**A comparison of point defects in crystals that contain antimony by defect formation energy, maximum shift of a host atom and density of states near the Fermi level**

This table contains 14 point defects in crystals that contain antimony together with their defect formation energy, maximum shift of a host atom and density of states near the Fermi level. None of the values were taken from elsewhere, since I calculated all of them with r2SCAN in VASP.

| crystal | crystal structure | defect | defect formation energy (eV) | max. shift of a host atom (Å) | DOS within 0.4 eV of the Fermi level (states/eV per atom) |
|---|---|---|---|---|---|
| MnPtSb | half-Heusler | Pt-on-Sb antisite, cell of 24 atoms | 1.7 | 0.090 | 0.34 |
| AlInSbN | P3m1 | N vacancy (next to 1 Al), cell of 31 atoms | 1.3 | 0.552 | 0.20 |
| Pt7Sb | Fm-3m | Pt-on-Sb antisite, cell of 32 atoms | 0.3 | 0.008 | 1.15 |
| AlBSb2 | R3m | Al-on-B antisite, cell of 28 atoms | -1.8 | 0.296 | 0.03 |
| Zr2CuSb3 | P-4m2 | Zr vacancy, cell of 23 atoms | 3.2 | 0.253 | 0.50 |
| AgSbTe2 | R-3m | Li interstitial, cell of 29 atoms | -0.7 | 0.232 | 0.21 |
| Cu3SbS4 | I-42m | Cu-on-S antisite, cell of 32 atoms | 2.0 | 0.407 | 0.26 |
| Li3Sb | Cu3Au type | Li vacancy (site 1 of 2), cell of 31 atoms | 1.2 | 0.120 | 0.41 |
| TiSb2 | I4/mcm | H interstitial, cell of 25 atoms | 1.0 | 0.170 | 0.38 |
| GaInSb2 | R3m | Sb interstitial, cell of 29 atoms | 2.6 | 1.518 | 0.13 |
| La2MnSb4 | P-4m2 | La interstitial, cell of 29 atoms | 0.2 | 0.284 | 0.30 |
| ThSbTe | P4/nmm | Te-on-Th antisite, cell of 24 atoms | 3.8 | 0.148 | 0.40 |
| Ti3Sb | Pm-3n | Ti-on-Sb antisite, cell of 32 atoms | -0.1 | 0.092 | 1.38 |
| Ga2InSb2As | P3m1 | As-on-Ga antisite (next to 4 Sb), cell of 24 atoms | 1.7 | 0.155 | 0.14 |

When I compared the density of states near the Fermi level with the maximum shift of a host atom, a higher density of states near the Fermi level was most of the time linked to a smaller maximum shift of a host atom. For the Zr vacancy in Zr2CuSb3 and the Pt-on-Sb antisite in MnPtSb, the relation is reversed. The density of states near the Fermi level of the Zr vacancy in Zr2CuSb3 is higher (0.50 states/eV per atom against 0.34 states/eV per atom), but its maximum shift of a host atom is larger (0.253 Å against 0.090 Å).

The La interstitial in La2MnSb4 is another exception: its density of states near the Fermi level is higher than that of the As-on-Ga antisite in Ga2InSb2As (0.30 states/eV per atom against 0.14 states/eV per atom), but its maximum shift of a host atom is larger (0.284 Å against 0.155 Å). Of all the crystals in the table, the Ti-on-Sb antisite in Ti3Sb has the highest density of states near the Fermi level (1.38 states/eV per atom) and the Al-on-B antisite in AlBSb2 the lowest (0.03 states/eV per atom).

Here the defects carry no charge, and their energies assume that atoms are exchanged with the pure elements.